## Distance to the site's neighbours and maximum atomic spin moment for vanadium-doped crystals

The distance to the site's neighbours and maximum atomic spin moment below were calculated for 16 vanadium-doped crystals with HSE06, using the unnamed code.

| crystal | crystal structure | defect | mean distance to neighbours (Å) | max. spin moment of an atom (μB) |
|---|---|---|---|---|
| GaCuSe2 | I-42d | V-doped, cell of 40 atoms | 2.543 | 2.96 |
| AuSn | NiAs type | V-doped, cell of 32 atoms | 2.835 | 2.81 |
| PbSe | rock salt | V-doped, cell of 32 atoms | 2.835 | 2.77 |
| Cu | fcc | V-doped, cell of 27 atoms | 2.604 | 2.46 |
| NiO | R-3m | V-doped, cell of 52 atoms | 2.131 | 2.39 |
| MgO | rock salt | V-doped, cell of 54 atoms | 2.137 | 2.38 |
| In2O3 | R-3c | V-doped, cell of 40 atoms | 2.072 | 1.69 |
| GaN | wurtzite | V-doped, cell of 48 atoms | 1.978 | 1.61 |
| CdGeP2 | I-42d | V-doped, cell of 32 atoms | 2.309 | 1.15 |
| Ba2SnO4 | I4/mmm | V-doped, cell of 35 atoms | 1.965 | 0.85 |
| Sr2SnO4 | Cmce | V-doped, cell of 28 atoms | 1.944 | 0.85 |
| ZrO2 | Pca2_1 | V-doped, cell of 48 atoms | 2.117 | 0.82 |
| HfO2 | P4_2/nmc | V-doped, cell of 48 atoms | 1.813 | 0.82 |
| GeO2 | P3_121 | V-doped, cell of 27 atoms | 1.772 | 0.79 |
| SiO2 | P3_221 | V-doped, cell of 27 atoms | 1.763 | 0.79 |
| PbTiO3 | P4mm | V-doped, cell of 40 atoms | 1.902 | 0.77 |

Of all entries, V-doped GaCuSe2 has the largest maximum atomic spin moment (2.96 μB) and V-doped PbTiO3 the smallest (0.77 μB). By and large, the crystals with the larger maximum atomic spin moment are also those with the larger distance to the site's neighbours. Compare V-doped GaCuSe2 with V-doped PbSe. With 2.96 μB, V-doped GaCuSe2 has the larger maximum atomic spin moment (against 2.77 μB), yet its distance to the site's neighbours of 2.543 Å is smaller than the 2.835 Å of V-doped PbSe.